## Calculated outward shift of the neighbours and maximum shift of a host atom of point defects in crystals that contain gallium

The table lists the outward shift of the neighbours and maximum shift of a host atom of 9 point defects in crystals that contain gallium, calculated with GFN1-xTB in tblite 0.8.0.

| crystal | crystal structure | defect | mean outward shift of neighbours (Å) | max. shift of a host atom (Å) |
|---|---|---|---|---|
| Ga2O3 | R-3c | O vacancy, cell of 39 atoms | -0.08 | 0.47 |
| GaAs | I-4m2 | As vacancy, +1% biaxial strain in the (001) plane, cell of 31 atoms | -0.19 | 0.69 |
| Ga2AsP | R3m | P-on-Ga antisite (next to 1 As and 3 P), cell of 28 atoms | -0.03 | 0.27 |
| AlGa3In2P6 | Cm | In vacancy (site 2 of 2), cell of 23 atoms | -0.09 | 0.16 |
| GaInP2 | R3m | Ga vacancy, cell of 27 atoms | -0.73 | 2.29 |
| Ga2In2AsP3 | R3m | In-on-Ga antisite (next to 1 As and 3 P), cell of 32 atoms | 0.14 | 0.20 |
| AlGa2As3 | P3m1 | Al-on-Ga antisite (site 2 of 4), cell of 36 atoms | -0.07 | 0.07 |
| Al3GaAs2P2 | Pmm2 | P-on-Al antisite (site 2 of 3), cell of 32 atoms | 0.06 | 0.27 |
| Ga5As3P2 | I-4m2 | As vacancy (site 1 of 2), cell of 29 atoms | -0.16 | 0.77 |

A larger outward shift of the neighbours mostly goes with a smaller maximum shift of a host atom. The trend does not hold for the P-on-Ga antisite in Ga2AsP compared with the In vacancy in AlGa3In2P6. With an outward shift of the neighbours of -0.03 Å against -0.09 Å, the P-on-Ga antisite in Ga2AsP still has the larger maximum shift of a host atom, 0.27 Å against 0.16 Å. The In-on-Ga antisite in Ga2In2AsP3 marks the upper end of the outward shift of the neighbours range with 0.14 Å, and the Ga vacancy in GaInP2 the lower end with -0.73 Å.